Calculated mean nearest-neighbour distance and Fermi velocity of crystals of two elements

For 11 crystals of two elements, the mean nearest-neighbour distance and Fermi velocity have been calculated with PBEsol, using VASP. The results are collected in the table below.

\begin{tabular}{lrrr}
\hline
crystal & structure & mean nearest-neighbour distance (Å) & mean Fermi velocity (×10⁵ m/s) \\
\hline
La3Al & Cu3Au type & 3.4566 & 3.36 \\
TmAs & rock salt & 2.8562 & 0.83 \\
AlTc2 & I4/mmm & 2.5995 & 4.37 \\
MoSb & NiAs type & 2.7048 & 3.92 \\
GaSi2 & CdI2 type & 2.7249 & 12.66 \\
NiSn2 & P-3m1 & 2.5759 & 9.05 \\
MgAu2 & I4/mmm & 2.8033 & 11.14 \\
TiSi & P6\_3/mmc & 2.4522 & 3.19 \\
SnSb & WC type & 3.2563 & 11.96 \\
TbTe & rock salt & 3.0739 & 0.75 \\
FeW3 & R-3m & 2.6689 & 4.55 \\
\hline
\end{tabular}

Among all entries, the mean nearest-neighbour distance is largest for La3Al, with 3.4566 Å, and smallest for TiSi, with 2.4522 Å. No clear relation between mean nearest-neighbour distance and Fermi velocity is apparent in this table.